Crystals of space group C2/m: minimum direct gap, volume per atom and formation energy

The table below gives the minimum direct gap, volume per atom and formation energy of 11 crystals of space group C2/m, calculated with LDA in VASP. The mean atomic mass listed here requires no calculation beyond averaging the atomic masses in the formula.

| crystal | minimum direct gap (eV) | mean atomic mass (u) | volume per atom (Å³) | formation energy (eV/atom) |
|---|---|---|---|---|
| Li2TaSbN4 | 0.90 | 47 | 10.5 | -0.7059 |
| La2AlGaSe6 | 0.26 | 85 | 23.4 | -1.2191 |
| Li3Hg2SbO6 | 0.97 | 53 | 11.3 | -1.5613 |
| Y6AlInN8 | 0.79 | 49 | 13.1 | -1.6989 |
| Y6AlGaN8 | 0.70 | 46 | 12.7 | -1.7116 |
| ZnSnO3 | 0.95 | 46 | 11.9 | -1.8788 |
| Sc4GaN5 | 1.15 | 32 | 10.6 | -1.8902 |
| Li2TaNbO6 | 3.66 | 38 | 11.4 | -2.9357 |
| Ba2LaTaO6 | 3.65 | 69 | 15.5 | -3.4952 |
| Ba2YTaO6 | 3.62 | 64 | 14.5 | -3.6042 |
| La2ScAlO6 | 4.05 | 45 | 11.6 | -3.8486 |

Taken as a whole, the table suggests that a smaller minimum direct gap usually accompanies a higher formation energy. An exception is Li2TaSbN4 compared with Y6AlGaN8: although the formation energy of Li2TaSbN4 is higher (-0.7059 eV/atom against -1.7116 eV/atom), its minimum direct gap is larger (0.90 eV against 0.70 eV). The formation energy ranges from -3.8486 eV/atom for La2ScAlO6 up to -0.7059 eV/atom for Li2TaSbN4. If the table is divided according to whether the crystals contain oxygen, the 6 that do have a mean formation energy of -2.8873 eV/atom and the rest -1.4451 eV/atom.